# Results for point defects in crystals that contain germanium: outward shift of the neighbours, maximum shift of a host atom and gap between filled and empty levels

Calculated outward shift of the neighbours, maximum shift of a host atom and gap between filled and empty levels for 7 point defects in crystals that contain germanium are tabulated here. Method: r2SCAN+D3(BJ), program: VASP.

| crystal | crystal structure | defect | mean outward shift of neighbours (Å) | max. shift of a host atom (Å) | gap between filled and empty levels (eV) |
|---|---|---|---|---|---|
| GeSn3Se4S4 | P-3m1 | Sn vacancy (next to 3 S and 3 Se), cell of 35 atoms | -0.22 | 2.797 | 0.51 |
| GeSnS4 | P3m1 | Sn vacancy, cell of 23 atoms | -0.25 | 1.184 | 0.28 |
| GeSnSe3S | P3m1 | S vacancy, cell of 23 atoms | 0.01 | 0.648 | 0.03 |
| GeSnSe2S2 | C2/m | Se vacancy, cell of 35 atoms | 0.24 | 0.348 | 0.00 |
| GaGeTe | R-3m | Te-on-Ge antisite, cell of 24 atoms | 0.31 | 0.346 | 0.00 |
| GeSn2Se6 | P-31m | Se vacancy, cell of 26 atoms | 0.25 | 0.313 | 0.00 |
| Mg8SiGe3 | Pm-3m | Si-on-Ge antisite, cell of 24 atoms | 0.00 | 0.005 | 0.32 |

Crystals with a larger outward shift of the neighbours mostly have a smaller gap between filled and empty levels. Not every pair follows this. For the Sn vacancy in GeSn3Se4S4 the outward shift of the neighbours is -0.22 Å, for the Sn vacancy in GeSnS4 it is -0.25 Å, yet the gap between filled and empty levels of the Sn vacancy in GeSn3Se4S4, at 0.51 eV, is larger than the 0.28 eV of the Sn vacancy in GeSnS4. Of the entries, 4 contain sulfur. Their outward shift of the neighbours averages -0.06 Å, that of the others 0.19 Å.